Below are the mean nearest-neighbour distance and density of 13 crystals of space group Amm2. They come from PBEsol calculations in VASP. Mean atomic masses are taken from the formula alone.

```
crystal         mean atomic mass (u)  mean nearest-neighbour distance (Å)  density (g/cm³)
Zn3Ga2Hg3                      117.2                                 2.74            10.25
CaCdPtSn                       116.6                                 2.80             8.83
In3Cu2Sn                        98.4                                 2.81             8.05
ZnCdHg2S4                       88.4                                 2.43             6.21
Al2Ga2In4SbAs7                  81.2                                 2.52             5.17
Fe2Ni4PdPt                      81.0                                 2.48            11.31
ZrHf3O8                         62.9                                 2.06             9.61
Zr2GaTlO6                       55.3                                 2.04             6.44
SnH5CI3N2                       45.4                                 1.70             3.68
NiCuBC                          36.3                                 1.83             7.23
Na4Mg2SeS3                      31.6                                 2.64             2.07
Sc3AlN4                         27.2                                 1.99             3.30
Al3BP3N                         24.8                                 1.96             2.68
```

The mean atomic mass largely follows the mean nearest-neighbour distance. Crystals with a larger mean nearest-neighbour distance mostly show a higher mean atomic mass. Compare Na4Mg2SeS3 with ZrHf3O8. The mean nearest-neighbour distance of Na4Mg2SeS3 is larger, at 2.64 Å against 2.06 Å. But its mean atomic mass is lower, at 31.6 u against 62.9 u. The mean nearest-neighbour distance ranges from 1.70 Å for SnH5CI3N2 to 2.81 Å for In3Cu2Sn.